# Sheets that contain sulfur: ionisation energy and electron affinity

The table lists the ionisation energy and electron affinity of 11 sheets that contain sulfur, which we calculate with SCAN in GPAW 26.7.0. We use crystal structures that were previously relaxed with PBE+D3(BJ).

| crystal | form | ionisation energy (eV) | electron affinity (eV) |
|---|---|---|---|
| PtS2 | 3 layers | 5.62 | 4.84 |
| WS2 | turned 180°, S over S | 5.75 | 3.95 |
| WSeS | 2 layers | 5.88 | 4.35 |
| Cu2WS4 | single layer | 5.89 | 4.12 |
| TiS2 | turned 180°, S over S | 5.95 | 5.92 |
| MoS2 | single layer | 6.18 | 4.31 |
| HfTiS4 | single layer | 6.34 | 5.69 |
| ZrHfS4 | single layer | 6.71 | 5.29 |
| ZrS2 | parallel, S over a deeper S | 6.74 | 5.37 |
| SiS2 | 2 layers | 6.75 | 3.19 |
| SnS2 | 3 layers | 6.98 | 5.37 |

The largest electron affinity belongs to TiS2, with 5.92 eV. At the other end, the electron affinity of SiS2 is smallest, with 3.19 eV. Across the table, the electron affinity does not follow the ionisation energy in any clear way.